Crystals that contain titanium compared by mean nearest-neighbour distance and formation energy

Using VASP 6.6.1 at the PBEsol level, we have calculated the mean nearest-neighbour distance and formation energy of 15 crystals that contain titanium, and the table below sets them side by side.

| crystal | mean nearest-neighbour distance (Å) | formation energy (eV/atom) |
|---|---|---|
| TiPO4 (Cmcm) | 1.612 | -2.6175 |
| TiSi5N8 (I-4) | 1.754 | -1.1629 |
| HfTi2WO8 (Pm) | 1.965 | -2.9114 |
| TiNbO4 (P-42_1m) | 1.986 | -2.9059 |
| Ba2CaTi4PbO12 (I4mm) | 2.063 | -3.0115 |
| Ti2NClF2 (Pmmm) | 2.068 | -2.3630 |
| TiMoC2 (R-3m) | 2.147 | -0.5304 |
| Hf3Ti3CN5 (P2/m) | 2.159 | -1.7873 |
| Ti5V3Cr16 (P-43m) | 2.505 | -0.0659 |
| Ti5Se3S (Cm) | 2.514 | -1.2055 |
| Ti2MnCo (P4/mmm) | 2.527 | -0.4335 |
| TiTaAl4Ni2 (Pmm2) | 2.543 | -0.3107 |
| Ti4TaSiGe6 (P2) | 2.629 | -0.4379 |
| TiMo7 (Cmmm) | 2.692 | -0.0382 |
| TiVHg (I4mm) | 2.764 | 0.0775 |

Of the crystals in the table, TiVHg has the largest mean nearest-neighbour distance, 2.764 Å, and TiPO4 the smallest, 1.612 Å. On the whole, crystals with a larger mean nearest-neighbour distance also tend to have a higher formation energy, although the trend is not without exceptions.

Looking closely, Ba2CaTi4PbO12 and TiPO4 do not fit the pattern. The mean nearest-neighbour distance is 2.063 Å for Ba2CaTi4PbO12 and 1.612 Å for TiPO4, while the formation energy is -3.0115 eV/atom for Ba2CaTi4PbO12 and -2.6175 eV/atom for TiPO4, so the formation energy of Ba2CaTi4PbO12 is lower. Compare TiMoC2 with Hf3Ti3CN5: their mean nearest-neighbour distance is almost the same, 2.147 Å against 2.159 Å, while their formation energy stands well apart, -0.5304 eV/atom against -1.7873 eV/atom.